## Calculated work function and density of states near the Fermi level for films with (010) faces

Using GPAW with PBE, we calculated the work function and density of states near the Fermi level for 15 films with (010) faces. The table shows what came out.

```
crystal	crystal structure	film	work function (eV)	DOS within 0.2 eV of the Fermi level (states/eV per atom)
TiNbO4(010)	Cmmm	13.7 Å	4.4	0.588
Ba2AlSb(010)	Amm2	7.9 Å	3.0	1.012
Hg(010)	bcc	11.3 Å	4.1	0.197
Co9Cu(010)	Amm2	18.8 Å	4.5	0.869
PtIrSiGe(010)	P2_1/m	3.7 Å	4.6	0.482
ZrGa2(010)	Cmmm	19.5 Å	3.9	0.371
HfNbAl6(010)	C2/m	5.8 Å	4.3	0.722
Ta2S2O3(010)	–	13 Å, S at the surface	4.4	0.549
FeNi(010)	P4/mmm	3.6 Å	4.6	1.342
CoWP(010)	Pnma	7.5 Å	4.8	0.986
AlCuPt(010)	Ima2	13.1 Å	4.7	0.328
TiSi2(010)	–	10 Å, Si at the surface	4.6	0.536
NbWMoC3(010)	Amm2	7.4 Å	4.2	0.522
NiPdSiGe(010)	Pmn2_1	17.2 Å	4.7	0.425
TiSi(010)	–	13 Å, Ti at the surface	3.6	0.678
```

Of the crystals in the table, CoWP(010) has the largest work function, at 4.8 eV, and Ba2AlSb(010) has the smallest work function, at 3.0 eV. For these crystals, the density of states near the Fermi level and the work function seem to vary independently of each other.